Point defects in crystals that contain hafnium: density of states near the Fermi level and change in volume per atom

The table lists density of states near the Fermi level and change in volume per atom for 9 point defects in crystals that contain hafnium. All values were calculated with PBEsol in VASP.

```
crystal,crystal structure,defect,DOS within 0.4 eV of the Fermi level (states/eV per atom),change in volume (%)
HfC,I4/mmm,"N-doped, +0.5% biaxial strain in the (001) plane, cell of 32 atoms",0.15,-0.2
HfNi2Sb,P6_3/mmc,12.5% Nb,0.57,-0.6
ZrHfCN,R3m,"P-doped, cell of 32 atoms",0.26,3.2
HfWN2,P-6m2,"C-doped, cell of 36 atoms",0.34,0.1
Hf,Cmcm,"12.5% Zr, +0.75% biaxial strain in the (10-10) plane",0.92,0.2
HfTiSi2Ge2,F222,25% Sc,0.37,1.6
HfTi2TaSi8,Pm,"V-doped, cell of 24 atoms",0.41,-0.9
HfTa2C3,Immm,16.7% B,0.27,1.5
Hf3NbN4,C2/m,16.7% Na,0.22,0.1
```

The density of states near the Fermi level and the change in volume per atom show no clear relation in this table.